## Computed values of minimum direct gaps, crystals that contain tantalum

This table holds the calculated minimum direct gaps of 13 crystals that contain tantalum. The calculations were done in VASP at the RPBE level. For the geometry, we used structures that had already been relaxed with PBEsol. Unlike the other columns, the mean atomic mass is simply worked out from the formula.

| crystal | mean atomic mass (u) | minimum direct gap (eV) |
|---|---|---|
| TaVO5 (I4mm) | 44.56 | 0.21 |
| YTaO4 (P2_1/c) | 55.64 | 2.87 |
| TaAlO4 (C2/c) | 45.32 | 3.41 |
| ScTaO4 (P2/c) | 48.32 | 4.19 |
| Ta3N5 (Cmcm) | 76.61 | 1.49 |
| TaNbO5 (I4mm) | 50.55 | 1.36 |
| Sc2TaNbO8 (Immm) | 40.98 | 2.41 |
| Ba2LaTaO6 (C2/m) | 69.05 | 3.92 |
| ScTaO4 (C2/c) | 48.32 | 3.90 |
| Ta3NbO10 (Pm) | 56.84 | 2.77 |
| TaSbO5 (I4mm) | 54.67 | 2.06 |
| Ta3NbSe10 (Pm) | 101.82 | 0.82 |
| ScTaO4 (P-4m2) | 48.32 | 3.02 |

The minimum direct gap is largest for ScTaO4 (P2/c) (4.19 eV) and smallest for TaVO5 (0.21 eV). In this table, the mean atomic mass and the minimum direct gap show no clear relation. If you take only the 4 crystals that contain scandium, the mean minimum direct gap is 3.38 eV, compared with 2.10 eV for the rest.